# Distance to the site's neighbours, change in volume per atom, maximum atomic spin moment and density of states near the Fermi level of point defects in crystals that contain titanium

For 6 point defects in crystals that contain titanium, the distance to the site's neighbours, change in volume per atom, maximum atomic spin moment and density of states near the Fermi level were obtained from r2SCAN calculations carried out in the unnamed code, and the results are compiled below.

```
crystal,crystal structure,defect,mean distance to neighbours (Å),change in volume (%),max. spin moment of an atom (μB),DOS within 0.4 eV of the Fermi level (states/eV per atom)
Ti,hcp,"Fe-doped, cell of 36 atoms",2.861,-0.838,3.05,1.1
TiAu2,I4/mmm,"Ag-doped, cell of 27 atoms",2.832,0.007,0.50,0.5
TiRu,CsCl type,25% Mn,2.639,-1.791,3.62,0.4
Ti2NbSi2,P4/mbm,"Mn-doped, cell of 30 atoms",2.580,-0.399,3.26,0.5
Ti2O3,R-3c,"Mn-doped, cell of 40 atoms",2.128,0.297,4.10,0.4
ZrTiF6,Fm-3m,"Sc-doped, cell of 32 atoms",2.020,-2.571,1.39,0.3
```

- The upper end of the distance to the site's neighbours range is occupied by Fe-doped Ti (2.861 Å) and the lower end by Sc-doped ZrTiF6 (2.020 Å).
- A higher density of states near the Fermi level is generally accompanied by a larger distance to the site's neighbours, although the trend is not strict.
- An exception is provided by Mn-doped Ti2NbSi2 and TiRu with 25% Mn: Mn-doped Ti2NbSi2 has the higher density of states near the Fermi level (0.5 states/eV per atom against 0.4 states/eV per atom), yet its distance to the site's neighbours is smaller (2.580 Å against 2.639 Å).